## Films that contain bismuth: minimum direct gap, ionisation energy and surface energy

Table lists 8 films that contain bismuth with minimum direct gap, ionisation energy and surface energy, calculated with PBEsol in VASP.

| crystal | crystal structure | film | minimum direct gap (eV) | ionisation energy (eV) | surface energy (J/m²) |
|---|---|---|---|---|---|
| La2BiN(100) | P4/nmm | 9.5 Å | 0.457 | 2.96 | 0.9 |
| ZrCoBi(110) | half-Heusler | 8.7 Å | 0.235 | 4.08 | 1.7 |
| GaInBiSb(11-20) | R3m | 9.1 Å | 0.526 | 4.35 | 0.4 |
| Bi2Sb2Te5S(010) | Cm | 4.3 Å | 1.248 | 4.80 | 0.3 |
| NaBiS2(010) | Fdd2 | 8.7 Å | 0.894 | 4.82 | 0.3 |
| CdBiS2Cl(001) | Pnma | 18.8 Å | 0.954 | 5.03 | 0.5 |
| SrBiSbO6(11-20) | P312 | 5.4 Å | 1.318 | 6.59 | 1.0 |
| BiVO4(110) | I4_1/amd | 7.7 Å | 2.205 | 7.48 | 0.6 |

Mean surface energy: 0.4 J/m² for the 3 crystals that contain sulfur, 0.9 J/m² for the others. Minimum direct gap versus surface energy: no discernible pattern.